Crystals of space group P31m, calculated lattice parameter a and formation energy

Values of lattice parameter a and formation energy for 12 crystals of space group P31m follow. They were calculated with PET-OMat-S+D3(BJ) in UPET.

```
crystal        a (Å)  formation energy (eV/atom)
Cd3Te2S         7.70                     −0.4397
Ga3In3Sb5P      7.61                     −0.0774
MgCd6Hg5Te6S6   7.59                     −0.3626
Hg6TeS5         7.37                     −0.1672
Cd6TeS5         7.32                     −0.6185
Al3Ga3Sb3As2P   7.16                     −0.2029
Zn6P3BrCl2      6.87                     −0.4599
Mg2Zn3SnSe3S3   6.86                     −0.7858
Zn6TeS5         6.72                     −0.7673
Pt3Se5S         6.45                     −0.4069
Hf3SeS5         6.28                     −1.6450
Al2GaB3P3N3     5.48                     −0.7151
```

A larger lattice parameter a tends to go with a higher formation energy, with some exceptions. The trend does not hold for Cd3Te2S and Hg6TeS5. Cd3Te2S has the larger lattice parameter a, 7.70 Å against 7.37 Å, but its formation energy is lower, −0.4397 eV/atom against −0.1672 eV/atom. The tendency fails for Cd6TeS5 and Pt3Se5S too: although the lattice parameter a of Cd6TeS5 (7.32 Å) is larger than that of Pt3Se5S (6.45 Å), its formation energy (−0.6185 eV/atom) is lower than that of Pt3Se5S (−0.4069 eV/atom). Of all entries, Ga3In3Sb5P has the highest formation energy and Hf3SeS5 the lowest formation energy, at −0.0774 eV/atom and −1.6450 eV/atom.